Elastic constant C12, Young's modulus and Poisson's ratio of crystals of two elements

Using MACE 0.3.16 with MACE-MPA-0+D3(BJ), we computed the elastic constant C12, Young's modulus and Poisson's ratio of 8 crystals of two elements, and the table reports the results.

| crystal | structure | C12 (GPa) | Young's modulus (GPa) | Poisson's ratio |
|---|---|---|---|---|
| SeI2 | rutile | 13.07 | 12 | 0.34 |
| InAs | wurtzite | 50.25 | 59 | 0.33 |
| AlSb | wurtzite | 47.43 | 64 | 0.32 |
| BaS | rock salt | 18.72 | 67 | 0.26 |
| GaP | wurtzite | 61.00 | 105 | 0.29 |
| HfO2 | P4_2/nmc | 250.09 | 156 | 0.36 |
| GeC | zinc blende | 129.27 | 278 | 0.24 |
| HfO2 | fluorite | 88.79 | 306 | 0.30 |

A higher Young's modulus is mostly accompanied by a higher elastic constant C12 in this set, though not in every case. BaS runs against this trend. Its Young's modulus is higher than that of InAs (67 GPa against 59 GPa), yet its elastic constant C12 is lower (18.72 GPa against 50.25 GPa).